Single layers compared by effective hole mass and band gap

Each of the 9 single layers in the table has its effective hole mass and band gap listed, as calculated with LDA in CP2K. These calculations start from structures that had already been relaxed with r2SCAN+D3(BJ).

```
crystal    hole mass (mₑ)  band gap (eV)
GeBiTe3              0.69           1.00
PbI2                 1.12           2.39
Ga2TeSe              0.19           1.17
ScSiSe3              0.30           1.23
Ga4Se3S              2.90           1.92
In4TeSeS2            0.23           1.06
Sn3Se5S              0.38           0.73
GeP                  1.51           1.62
MnS2                 1.78           0.69
```

For the band gap, the two ends of the table are MnS2 at 0.69 eV and PbI2 at 2.39 eV. The effective hole masses do not follow the band gaps in any recognisable pattern.